Crystals that contain gallium: calculated minimum direct gaps

We calculated the minimum direct gaps of 20 crystals that contain gallium with r2SCAN, using GPAW, and the results are collected in the table. For the structures themselves we relied on a previous relaxation with PBE. The column for mean atomic mass is determined by the formula alone, not by the calculations.

<table>
<tr><th>crystal</th><th>minimum direct gap (eV)</th><th>mean atomic mass (u)</th></tr>
<tr><td>GaIn3N4 (Pm)</td><td>0.218</td><td>59</td></tr>
<tr><td>Ga2TeSe (Fmmm)</td><td>0.239</td><td>87</td></tr>
<tr><td>Al2GaInSb4 (Pm)</td><td>0.409</td><td>91</td></tr>
<tr><td>AlGaSbAs (Pmm2)</td><td>0.596</td><td>73</td></tr>
<tr><td>GaInN2 (Cm)</td><td>0.701</td><td>53</td></tr>
<tr><td>AlGa2P2N (Imm2)</td><td>0.745</td><td>40</td></tr>
<tr><td>Ga2InP3 (R3)</td><td>1.222</td><td>58</td></tr>
<tr><td>Sc5Ga2N7 (C2/m)</td><td>1.462</td><td>33</td></tr>
<tr><td>AlGaCu2O4 (P2/m)</td><td>1.608</td><td>36</td></tr>
<tr><td>Sc2GaInO6 (P-3m1)</td><td>2.513</td><td>37</td></tr>
<tr><td>ScAlGaN3 (Imm2)</td><td>2.548</td><td>31</td></tr>
<tr><td>Lu2GaInO6 (P-6m2)</td><td>2.619</td><td>63</td></tr>
<tr><td>GaIn2BiO6 (R3)</td><td>2.707</td><td>60</td></tr>
<tr><td>LuGa2InO6 (R3)</td><td>2.734</td><td>53</td></tr>
<tr><td>Ga3AlN4 (Cm)</td><td>2.814</td><td>37</td></tr>
<tr><td>ScAlGa2N4 (P3m1)</td><td>2.895</td><td>33</td></tr>
<tr><td>AlGa2N3 (Cc)</td><td>2.915</td><td>35</td></tr>
<tr><td>LaYGa2O6 (R32)</td><td>4.135</td><td>46</td></tr>
<tr><td>ScAl2GaO6 (R3)</td><td>4.879</td><td>26</td></tr>
<tr><td>Al3GaO6 (R3)</td><td>5.370</td><td>25</td></tr>
</table>

The largest minimum direct gap in the table belongs to Al3GaO6, at 5.370 eV, and the smallest to GaIn3N4, at 0.218 eV. If we compare the mean atomic mass with the minimum direct gap, the one generally rises as the other falls, though not in every case. The tendency does not always hold. For LaYGa2O6 the mean atomic mass is 46 u, for ScAlGaN3 it is 31 u. The minimum direct gap of LaYGa2O6 is 4.135 eV, which is larger than the 2.548 eV of ScAlGaN3. Averaged over the 8 crystals that contain oxygen, the minimum direct gap comes to 3.321 eV. For the remaining crystals the mean is 1.397 eV.